### Crystals of two elements: volume per atom and maximum zone-centre phonon frequency without LO shift from calculations

For 16 crystals of two elements we calculated the volume per atom and maximum zone-centre phonon frequency without LO shift with LDA in SIESTA 5.4.2, and the table collects the results. The mean atomic mass is just the formula's atomic masses averaged, so it is not an output of the calculations.

| crystal | structure | volume per atom (Å³) | mean atomic mass (u) | max. phonon at Γ, no LO shift (cm⁻¹) |
|---|---|---|---|---|
| RuW | P4/mmm | 14.36 | 142.45 | 219.5 |
| Ta2C | CdI2 type | 13.35 | 124.64 | 681.5 |
| TiW | Cmmm | 15.28 | 115.85 | 249.4 |
| TaSe2 | CdI2 type | 20.31 | 112.96 | 269.5 |
| VPd | P4/mmm | 13.29 | 78.68 | 246.9 |
| TiMo | Cmmm | 15.12 | 71.91 | 242.2 |
| BSb | P3m1 | 17.79 | 66.28 | 573.5 |
| SrCl2 | fluorite | 25.99 | 52.84 | 195.8 |
| PdF2 | rutile | 12.73 | 48.14 | 433.6 |
| NbB2 | P6/mmm | 8.97 | 38.18 | 828.2 |
| Al3Co | Cu3Au type | 12.90 | 34.97 | 421.6 |
| GeO2 | P4_2/mnm | 9.39 | 34.88 | 838.1 |
| GeO2 | rutile | 9.39 | 34.88 | 837.0 |
| NaCl | rock salt | 20.63 | 29.22 | 194.8 |
| Si3C | P3m1 | 14.32 | 24.07 | 724.3 |
| MgB2 | P6/mmm | 9.35 | 15.31 | 700.6 |

The maximum zone-centre phonon frequency without LO shift and the volume per atom mostly pull in opposite directions here. Where the maximum zone-centre phonon frequency without LO shift is higher, the volume per atom is usually smaller. BSb and VPd go against the trend. BSb has the higher maximum zone-centre phonon frequency without LO shift of the two (573.5 cm⁻¹ versus 246.9 cm⁻¹), but its volume per atom of 17.79 Å³ is larger than the 13.29 Å³ we get for VPd. If you scan the volume per atom column, the top value belongs to SrCl2 with 25.99 Å³ and the bottom value to NbB2 with 8.97 Å³.